### Calculated formation energy and mean nearest-neighbour distance of crystals that contain gallium

Listed below are the calculated formation energy and mean nearest-neighbour distance of 8 crystals that contain gallium. The calculations were done with PBEsol in GPAW. The mean atomic mass in the table is not a result of the calculations. It follows directly from the chemical formula.

```
crystal      structure  formation energy (eV/atom)  mean atomic mass (u)  mean nearest-neighbour distance (Å)
GaInTe3       P6_3/mmc                      −0.069                 113.5                               2.8005
GaInTe2           I222                      −0.226                 109.9                               2.8613
GaAgTeSe          Fmmm                      −0.161                  96.0                               2.6343
GaSb              Pa-3                      −0.053                  95.7                               2.6423
AlGa2Sb2As        Imm2                      −0.196                  80.8                               2.5301
AlGaCdTe2S2         C2                      −0.577                  75.5                               2.4230
Al2Ga3As5           Cm                      −0.355                  63.8                               2.4608
LiTaGaS4          Imma                      −0.949                  55.1                               2.3972
```

Looking down the table, one sees that the mean atomic mass mostly follows the mean nearest-neighbour distance: crystals with a larger mean nearest-neighbour distance usually have a higher mean atomic mass. The trend does not hold for GaInTe2 and GaInTe3. Although GaInTe2 has the larger mean nearest-neighbour distance of the two (2.8613 Å against 2.8005 Å), its mean atomic mass is lower than that of GaInTe3 (109.9 u against 113.5 u). The largest mean nearest-neighbour distance in the table belongs to GaInTe2, with 2.8613 Å, and the smallest mean nearest-neighbour distance to LiTaGaS4, with 2.3972 Å.